### Computed surface energy, work function and density of states near the Fermi level for films that contain tungsten

For 10 films that contain tungsten, the surface energy, work function and density of states near the Fermi level were computed with PBE in Quantum ESPRESSO, and the results appear in the table.

```
crystal          crystal structure    film  surface energy (J/m²)  work function (eV)  DOS within 0.2 eV of the Fermi level (states/eV per atom)
NbWMo(100)                    Fmm2   4.8 Å                  3.245                 3.9                                                        1.4
NbWSi4(100)                   C2/m   4.0 Å                  2.074                 4.4                                                        0.9
W3Mo4(001)                    C2/m  10.5 Å                  3.190                 3.8                                                        0.9
WGe2(001)                   I4/mmm  12.4 Å                  1.476                 4.5                                                        0.7
CoWP(001)                     Pnma  13.5 Å                  2.433                 4.4                                                        0.7
WSiGe(001)                    C2/m   6.1 Å                  1.373                 4.8                                                        0.7
Zr3Ru2WSi3(010)               Amm2  17.8 Å                  2.469                 3.9                                                        0.5
VWN2(11-20)                  P-6m2   7.1 Å                  2.517                 4.5                                                        0.5
Ta2WMoSi8(010)                Cmm2   8.0 Å                  2.086                 4.3                                                        0.5
TaWN2(11-20)                 P-6m2   7.3 Å                  2.120                 4.5                                                        0.5
```

- Broadly, the crystals with the larger work functions were those with the lower surface energies.
- The tendency did not hold for VWN2(11-20) and Ta2WMoSi8(010). Although VWN2(11-20) had the larger work function, 4.5 eV against 4.3 eV, its surface energy was higher (2.517 J/m² against 2.086 J/m²).
- The comparison of TaWN2(11-20) with NbWSi4(100) turned up a further case. The work function of TaWN2(11-20) was larger (4.5 eV versus 4.4 eV), and yet the surface energy of TaWN2(11-20) was higher (2.120 J/m² versus 2.074 J/m²).
- At one end of the range was NbWMo(100), with a surface energy of 3.245 J/m². At the other was WSiGe(001), with 1.373 J/m².
- Averaged over the 3 crystals that contain molybdenum, the surface energy came to 2.840 J/m². For the others it was 2.066 J/m².